## Worked example: density and Debye temperature for crystals that contain oxygen

Below are 9 crystals that contain oxygen. Their density and Debye temperature were computed at the CHGNet 0.3.0 level with the chgnet package.

| crystal | density (g/cm³) | elastic Debye temperature (K) |
|---|---|---|
| Hf2TiTaO8 (P2) | 7.33 | 267.4 |
| CoCu3Pd4O8 (R-3m) | 7.33 | 280.2 |
| La2NiSnO6 (P2_1/c) | 6.88 | 351.0 |
| SnO2 (rutile) | 6.62 | 414.7 |
| TiZn3NiSiO8 (R3m) | 5.17 | 469.8 |
| Li2SnO2 (P-3m1) | 4.74 | 407.2 |
| NiCuO4 (Imma) | 4.57 | 382.6 |
| SiO2 (rutile) | 4.14 | 981.4 |
| CO2 (P4_12_12) | 3.12 | 915.8 |

There is a general trend between the Debye temperature and the density. It is not strict, but a higher Debye temperature mostly means a lower density. An example against the trend is SnO2 compared with NiCuO4. With 414.7 K against 382.6 K, SnO2 has the higher Debye temperature. Its density, however, is higher: 6.62 g/cm³ against 4.57 g/cm³. Of all the crystals, SiO2 has the highest Debye temperature, with 981.4 K. At the other end stands Hf2TiTaO8, with 267.4 K.